Maximum atomic spin moment and mean nearest-neighbour distance of crystals that contain titanium

This screening covered 6 crystals that contain titanium. Their maximum atomic spin moment and mean nearest-neighbour distance were computed with LDA in GPAW and are collected in the table.

```
crystal           structure  max. spin moment of an atom (μB)  mean nearest-neighbour distance (Å)
Sr2TiMnS6             Fm-3m                              2.29                                2.455
CsTiF3     cubic perovskite                              1.44                                2.268
HfTi2VO8                 P2                              0.79                                1.905
TiClF              P6_3/mmc                              0.55                                2.070
TiFeSb         half-Heusler                              0.44                                2.510
TiN                 WC type                              0.00                                2.114
```

Knowing the maximum atomic spin moment of a crystal in this set tells us little about its mean nearest-neighbour distance. TiFeSb has the largest mean nearest-neighbour distance in the set, at 2.510 Å, while the smallest mean nearest-neighbour distance belongs to HfTi2VO8, at 1.905 Å.